### Results for crystals that contain tantalum: mean nearest-neighbour distance, density, formation energy and bulk modulus

Below are the mean nearest-neighbour distance, density, formation energy and bulk modulus of 18 crystals that contain tantalum. None of these values is measured: each was calculated with PET-OMat-S, using UPET.

| crystal | mean nearest-neighbour distance (Å) | density (g/cm³) | formation energy (eV/atom) | bulk modulus (GPa) |
|---|---|---|---|---|
| TaNbS8 (P422) | 2.248 | 4.725 | -0.55 | 63.10 |
| Ta2SiGe4Pb (P-42m) | 2.522 | 6.889 | 0.64 | 63.15 |
| TaVS8 (P422) | 2.241 | 4.524 | -0.48 | 65.78 |
| TaNbSb2As2 (Cm) | 2.742 | 8.892 | -0.28 | 105.15 |
| Ti5Ta3Si8 (Pmm2) | 2.597 | 6.821 | -0.42 | 132.98 |
| TiTaSiGe (Cm) | 2.615 | 8.472 | -0.34 | 141.63 |
| TaGaPt (half-Heusler) | 2.625 | 13.292 | -0.58 | 166.19 |
| TaAs (I4_1md) | 2.622 | 12.044 | -0.53 | 174.85 |
| Ta5Al2C3 (R-3m) | 2.318 | 11.898 | -0.58 | 204.72 |
| Ti2TaNbW4 (P2/m) | 2.754 | 13.768 | -0.02 | 206.10 |
| TaNbCr2C2 (P3m1) | 2.055 | 9.273 | -0.25 | 225.98 |
| TiTa8AlC6 (P-6m2) | 2.292 | 12.658 | -0.58 | 226.11 |
| TiTa3Ru4 (Cmmm) | 2.689 | 13.226 | -0.43 | 236.92 |
| TaV2W3 (Cmmm) | 2.655 | 14.809 | -0.05 | 238.18 |
| Zr2TaNbC2N2 (Pm) | 2.242 | 8.933 | -1.13 | 256.41 |
| HfTaNb4N6 (P3m1) | 2.208 | 10.113 | -1.07 | 263.80 |
| TaNb3N4 (C2) | 2.235 | 9.669 | -1.16 | 325.02 |
| Ta2W3CN4 (Amm2) | 2.207 | 15.299 | -0.58 | 352.07 |

The highest bulk modulus here is that of Ta2W3CN4, 352.07 GPa, and the lowest is found for TaNbS8, 63.10 GPa. As the bulk modulus becomes higher, the density mostly becomes higher too, with some exceptions.

Compare Zr2TaNbC2N2 with TaGaPt: Zr2TaNbC2N2 has the higher bulk modulus (256.41 GPa against 166.19 GPa) but the lower density (8.933 g/cm³ against 13.292 g/cm³). TaNb3N4 likewise does not follow the trend when set against Ti2TaNbW4. Its bulk modulus is higher (325.02 GPa versus 206.10 GPa), whereas its density is lower (9.669 g/cm³ versus 13.768 g/cm³). Of the crystals in the table, 4 contain nitrogen. Their mean bulk modulus is 299.32 GPa, whereas that of the rest is 160.77 GPa.